### Crystals that contain sulfur, calculated mean nearest-neighbour distance, density and band gap

Below are mean nearest-neighbour distance, density and band gap of 19 crystals that contain sulfur. All values were calculated with r2SCAN in GPAW.

| crystal | structure | mean nearest-neighbour distance (Å) | density (g/cm³) | band gap (eV) |
|---|---|---|---|---|
| Pb4TeSe2S | P4/mmm | 3.028 | 7.9 | 0.34 |
| HgSnTeS | P4/mmm | 2.849 | 7.4 | 0.00 |
| Ta3WS8 | Cmmm | 2.398 | 6.9 | 0.00 |
| MgPb2SeS2 | I4/mmm | 2.714 | 6.5 | 1.39 |
| CdHgS2 | P-4m2 | 2.551 | 6.1 | 0.65 |
| CdHgS2 | R3m | 2.553 | 6.1 | 0.56 |
| Y2PTe2S | P-3m1 | 2.810 | 5.6 | 0.00 |
| MgSnPbS3 | P3m1 | 2.793 | 5.4 | 0.34 |
| CdPbS2 | P-4m2 | 2.634 | 5.3 | 1.41 |
| SrCu4CS | P-6m2 | 2.098 | 5.3 | 0.00 |
| Ge5Se3S2 | C2/m | 2.718 | 5.3 | 0.00 |
| ZnCdSeS | Pmm2 | 2.431 | 5.0 | 1.46 |
| TaCu3S4 | P-43m | 2.327 | 5.0 | 2.09 |
| Zn4TeS3 | Cm | 2.370 | 4.7 | 1.42 |
| NbCu3S4 | P-43m | 2.327 | 4.1 | 1.83 |
| Na2SrPbS4 | I-42m | 2.627 | 3.7 | 2.08 |
| Zn3Al3As2PS3 | Cm | 2.345 | 3.7 | 2.08 |
| Mg2Zn2SeS3 | P3m1 | 2.395 | 3.4 | 2.45 |
| NaS | P-62m | 2.506 | 2.0 | 1.18 |

The 4 crystals that contain zinc have a mean band gap of 1.85 eV, the rest 0.79 eV. Density tends to be lower where band gap is larger. One exception: the band gap of TaCu3S4 is larger than that of NaS, 2.09 eV against 1.18 eV, yet its density, 5.0 g/cm³, is higher than 2.0 g/cm³. The same holds for MgPb2SeS2 and SrCu4CS, with 1.39 eV and 0.00 eV for band gap, and 6.5 g/cm³ and 5.3 g/cm³ for density. So MgPb2SeS2 combines the larger band gap with the higher density.